**Maximum atomic spin moment and maximum shift of a host atom of point defects in crystals that contain scandium**

Using the unnamed code with r2SCAN, we obtained the maximum atomic spin moment and maximum shift of a host atom of 7 point defects in crystals that contain scandium, listed below.

| crystal | crystal structure | defect | max. spin moment of an atom (μB) | max. shift of a host atom (Å) |
|---|---|---|---|---|
| ScGaN2 | P-4m2 | N vacancy, cell of 31 atoms | 0.060 | 0.14 |
| ScRh | CsCl type | Rh vacancy, cell of 31 atoms | 0.059 | 0.04 |
| ScAlN2 | P4/mmm | N interstitial, cell of 33 atoms | 0.161 | 0.66 |
| ScHfTaO6 | P4_2nm | Hf vacancy, cell of 35 atoms | 1.056 | 0.72 |
| Sc4AlInN6 | C2/m | F interstitial, cell of 49 atoms | 0.528 | 0.59 |
| ScInN2 | Cm | N interstitial, cell of 37 atoms | 0.190 | 0.48 |
| NaScNCl | R3m | N vacancy, cell of 51 atoms | 0.096 | 0.12 |

As a general tendency, the maximum shift of a host atom is larger in crystals whose maximum atomic spin moment is larger. The trend does not hold for the F interstitial in Sc4AlInN6 and the N interstitial in ScAlN2. Although the F interstitial in Sc4AlInN6 has the larger maximum atomic spin moment (0.528 μB versus 0.161 μB), its maximum shift of a host atom of 0.59 Å is smaller than the 0.66 Å of the N interstitial in ScAlN2. The maximum shift of a host atom ranges from 0.04 Å for the Rh vacancy in ScRh to 0.72 Å for the Hf vacancy in ScHfTaO6.